## Films that contain aluminium: ionisation energy, minimum direct gap and electron affinity

The following 17 films that contain aluminium were calculated with rSCAN, using VASP. For each crystal the table shows the ionisation energy, minimum direct gap and electron affinity. We took the structures as relaxed with PBE and did not relax them again.

```
crystal            crystal structure                     film  ionisation energy (eV)  minimum direct gap (eV)  electron affinity (eV)
AlAs(110)                          –  10 Å, As at the surface                     5.7                    1.587                    4.55
Al3PN2(110)                   Cmc2_1                   15.1 Å                     6.0                    3.057                    3.15
TaAlO4(110)                   I4_1md                    9.2 Å                     8.4                    3.494                    4.92
Al2InAs2P(100)                  Imm2                    8.2 Å                     5.6                    1.929                    4.11
AlGaPN(11-20)                   P3m1                    7.1 Å                     5.7                    1.352                    4.32
Al2AsP(11-20)                    R3m                    9.9 Å                     5.8                    1.565                    4.62
AlP(11-20)                  wurtzite                   11.7 Å                     6.1                    2.187                    3.91
GaAlN2(11-20)                    R3m                    9.5 Å                     6.0                    2.451                    3.65
Al2Ga3As5(100)                  Imm2                    8.1 Å                     5.5                    1.413                    4.04
Al5Sb2As3(110)                     –  10 Å, Sb at the surface                     5.0                    1.329                    4.49
AlGa2SbAs2(11-20)               P3m1                   10.4 Å                     5.2                    1.153                    4.18
AlGa2P2N(010)                     Cm                    7.3 Å                     5.8                    2.133                    3.80
Al3SbAs2(100)                  I-4m2                    8.3 Å                     5.3                    1.532                    4.21
Al5As3P2(110)                      –   10 Å, P at the surface                     5.7                    1.538                    4.60
Al5As2P3(11-20)                  R3m                    7.9 Å                     5.9                    1.783                    4.32
AlSb(110)                zinc blende                   11.0 Å                     5.1                    1.435                    4.34
Al3Ga2As5(100)                 I-4m2                    4.1 Å                     5.8                    2.081                    3.72
```

Crystals with a larger minimum direct gap mostly have a higher ionisation energy as well, though this is a tendency and not a strict rule. The trend does not hold for Al2InAs2P(100) and Al2AsP(11-20). The minimum direct gap is 1.929 eV for Al2InAs2P(100) and 1.565 eV for Al2AsP(11-20), while the ionisation energy is 5.6 eV and 5.8 eV respectively, so the ionisation energy of Al2InAs2P(100) is lower. The minimum direct gap ranges from 1.153 eV for AlGa2SbAs2(11-20) to 3.494 eV for TaAlO4(110). Averaged over the 10 crystals that contain arsenic, the minimum direct gap is 1.591 eV. For the remaining crystals the mean is 2.301 eV.